Computed mean nearest-neighbour distance, Debye temperature, Young's modulus and Poisson's ratio in a set of crystals of space group Cm

Listed here are 6 crystals of space group Cm together with their mean nearest-neighbour distance, Debye temperature, Young's modulus and Poisson's ratio. The values were computed with MACE-MPA-0+D3(BJ) in MACE.

| crystal | mean nearest-neighbour distance (Å) | elastic Debye temperature (K) | Young's modulus (GPa) | Poisson's ratio |
|---|---|---|---|---|
| LuAl3O6 | 1.83 | 562.79 | 197 | 0.302 |
| MgSn5O6 | 2.13 | 219.52 | 44 | 0.350 |
| Al8AsP7 | 2.36 | 496.90 | 113 | 0.315 |
| Ga3In3AsP5 | 2.42 | 314.70 | 88 | 0.302 |
| HgCdSe2 | 2.66 | 137.20 | 29 | 0.388 |
| HgCdTe2 | 2.83 | 135.50 | 32 | 0.362 |

The data indicate that a smaller mean nearest-neighbour distance is usually found alongside a higher Debye temperature. One departure from this concerns Al8AsP7 and MgSn5O6. Although the Debye temperature of Al8AsP7 is higher, at 496.90 K against 219.52 K, its mean nearest-neighbour distance is larger, at 2.36 Å against 2.13 Å. Among these crystals the mean nearest-neighbour distance is largest for HgCdTe2 (2.83 Å) and smallest for LuAl3O6 (1.83 Å).